Crystals of space group P-3m1, with calculated shear modulus, Poisson's ratio, minimum optical phonon frequency and elastic constant C33

The following 11 crystals of space group P-3m1 were calculated with PET-OMat-S in UPET, and the table reports their shear modulus, Poisson's ratio, minimum optical phonon frequency and elastic constant C33.

| crystal | shear modulus (GPa) | Poisson's ratio | min. optical phonon at Γ (cm⁻¹) | C33 (GPa) |
|---|---|---|---|---|
| ZrWN2 | 194.23 | 0.226 | 131.39 | 663.2 |
| Hf2TiCN2 | 163.72 | 0.227 | 112.71 | 449.0 |
| ZrMoN2 | 147.00 | 0.261 | 145.13 | 514.5 |
| ZrCrN2 | 121.24 | 0.264 | 151.89 | 457.2 |
| Zr2WN3 | 98.12 | 0.340 | 113.45 | 380.9 |
| ScIn2N3 | 95.92 | 0.265 | 101.72 | 318.9 |
| Mn2Fe | 67.82 | 0.288 | 104.10 | 311.5 |
| CoIr2Si6 | 44.64 | 0.381 | 67.50 | 220.7 |
| Al6Cu2Pt | 39.86 | 0.327 | 73.22 | 173.0 |
| CeAg2As2 | 31.68 | 0.315 | 69.61 | 111.9 |
| Au5Pd3Sn8 | 16.15 | 0.402 | 22.68 | 124.7 |

Taken as a whole, the entries with a higher minimum optical phonon frequency also show a higher elastic constant C33 in most cases. A case that does not fit is the comparison of ZrCrN2 (minimum optical phonon frequency 151.89 cm⁻¹, elastic constant C33 457.2 GPa) with ZrWN2 (minimum optical phonon frequency 131.39 cm⁻¹, elastic constant C33 663.2 GPa), where the higher minimum optical phonon frequency is accompanied by a lower elastic constant C33.

A consistent decrease of the minimum optical phonon frequency is seen down the group: ZrCrN2 151.89 cm⁻¹, ZrMoN2 145.13 cm⁻¹, ZrWN2 131.39 cm⁻¹. The minimum optical phonon frequencies range from 22.68 cm⁻¹ for Au5Pd3Sn8 to 151.89 cm⁻¹ for ZrCrN2. A mean minimum optical phonon frequency of 126.05 cm⁻¹ is found for the 6 crystals that contain nitrogen, against 67.42 cm⁻¹ for all other entries.